I calculated the elastic constant C13 and Young's modulus of 15 crystals of two elements with AM05 in SIESTA. The results are in the table. The mean atomic mass column comes from the formula, not from the calculations.

| crystal | C13 (GPa) | Young's modulus (GPa) | mean atomic mass (u) |
|---|---|---|---|
| CdTe (wurtzite) | 23.9 | 33.67 | 120 |
| Si3Sn (P-4m2) | 50.0 | 116.07 | 51 |
| Si3Ge (P-4m2) | 54.6 | 141.51 | 39 |
| NaAu2 (P6/mmm) | 37.4 | 63.27 | 139 |
| TaN (WC type) | 158.8 | 626.24 | 97 |
| NiO (R-3m) | 187.7 | 201.86 | 37 |
| InN (wurtzite) | 76.3 | 129.37 | 64 |
| GeO2 (rutile) | 155.7 | 282.96 | 35 |
| NbN (I4_1md) | 158.2 | 610.67 | 53 |
| NaIn2 (P6/mmm) | 21.9 | 25.87 | 84 |
| ZrO2 (P4_2/nmc) | 74.0 | 211.59 | 41 |
| WN2 (P6_3/mmc) | 219.6 | 591.44 | 71 |
| WN (WC type) | 284.6 | 488.27 | 99 |
| GaAs (wurtzite) | 27.2 | 104.28 | 72 |
| NaAg2 (P6/mmm) | 18.9 | 36.31 | 80 |

Crystals with a higher Young's modulus mostly have a higher elastic constant C13 as well, though not without exceptions. Not every pair follows the tendency. TaN has a higher Young's modulus than WN (626.24 GPa against 488.27 GPa), yet its elastic constant C13 of 158.8 GPa is lower than the 284.6 GPa of WN. Of the crystals, 5 contain nitrogen. Their mean Young's modulus is 489.20 GPa, that of the others 121.74 GPa.